Listed are 18 crystals of space group Cmcm with their mean nearest-neighbour distance, band gap and density, as calculated in VASP with r2SCAN. Unlike the other columns, the mean atomic mass followed directly from the formula.

```
crystal    mean atomic mass (u)  mean nearest-neighbour distance (Å)  band gap (eV)  density (g/cm³)
RhRu2                    101.68                                2.642           0.00            12.41
Nb3Ru                     94.95                                2.721           0.00             9.37
AgI                      117.39                                2.981           1.05             6.72
SrGa3Pd                   80.64                                2.671           0.00             6.65
CsAuO                    115.29                                2.346           1.78             6.22
RbAuSe                   120.47                                2.781           2.14             6.06
MgSnO3                    38.20                                2.062           2.78             5.86
KAuSe                    105.01                                2.730           2.22             5.80
BaSrZrO4                  54.31                                2.214           3.73             5.55
CaCo2O4                   31.71                                1.962           0.69             5.55
Ti3Co2Si3                 43.22                                2.354           0.00             5.34
MgGeO3                    28.99                                1.930           3.61             5.29
TaNbO5                    50.55                                1.906           1.74             4.45
KTaO3                     53.61                                2.028           4.65             4.44
InCl                      75.13                                2.819           1.41             4.24
MgSiO3                    20.08                                1.843           6.02             4.11
CaTiO3                    27.19                                2.044           2.56             4.01
TiPO4                     23.81                                1.604           0.00             3.69
```

The density ranged from 3.69 g/cm³ for TiPO4 to 12.41 g/cm³ for RhRu2. In most pairs of crystals, the one with the higher density also had the higher mean atomic mass. The comparison of CaCo2O4 with InCl ran the other way. With 5.55 g/cm³ against 4.24 g/cm³, CaCo2O4 had the higher density, yet its mean atomic mass of 31.71 u was lower than the 75.13 u of InCl. Although the atoms of InCl were heavier on average than those of CaCo2O4, InCl was the less dense of the two, because its atoms took up more room (29.414 Å³ per atom against 9.489 Å³). Since density is the mean atomic mass divided by the volume per atom, this accounts for the difference.